**Calculated values of density of states near the Fermi level and mean nearest-neighbour distance for sheets that contain sulfur**

The table collects the calculated density of states near the Fermi level and mean nearest-neighbour distance of 12 sheets that contain sulfur, obtained with LDA as implemented in GPAW.

| crystal | form | DOS within 0.2 eV of the Fermi level (states/eV per atom) | mean nearest-neighbour distance (Å) |
|---|---|---|---|
| TaTeS | 3 layers | 0.738 | 2.546 |
| WSn3Se4S4 | single layer | 0.346 | 2.499 |
| Ge3Se5S | single layer | 0.287 | 2.481 |
| Ge2TeSeS2 | single layer | 0.315 | 2.450 |
| Ti2Se3S | single layer | 0.258 | 2.441 |
| HfW2MoSe4S4 | single layer | 0.400 | 2.438 |
| NbWMoS6 | single layer | 0.364 | 2.384 |
| Re2SeS3 | single layer | 0.235 | 2.383 |
| Ta2PdS6 | single layer | 0.151 | 2.375 |
| CoRhS2Br2 | single layer | 0.243 | 2.305 |
| CrCoS2Br2 | single layer | 0.229 | 2.300 |
| ZnAl2S4 | single layer | 0.166 | 2.250 |

Crystals with a larger mean nearest-neighbour distance tend to have a higher density of states near the Fermi level as well. Counter to the trend, Ge3Se5S shows a density of states near the Fermi level of 0.287 states/eV per atom, which is lower than the 0.400 states/eV per atom found for HfW2MoSe4S4, even though Ge3Se5S has the larger mean nearest-neighbour distance (2.481 Å against 2.438 Å). Likewise, the mean nearest-neighbour distance of Ge2TeSeS2 is larger than that of NbWMoS6 (2.450 Å compared with 2.384 Å), whereas its density of states near the Fermi level is lower (0.315 states/eV per atom against 0.364 states/eV per atom). The density of states near the Fermi level is highest for TaTeS (0.738 states/eV per atom) and lowest for Ta2PdS6 (0.151 states/eV per atom).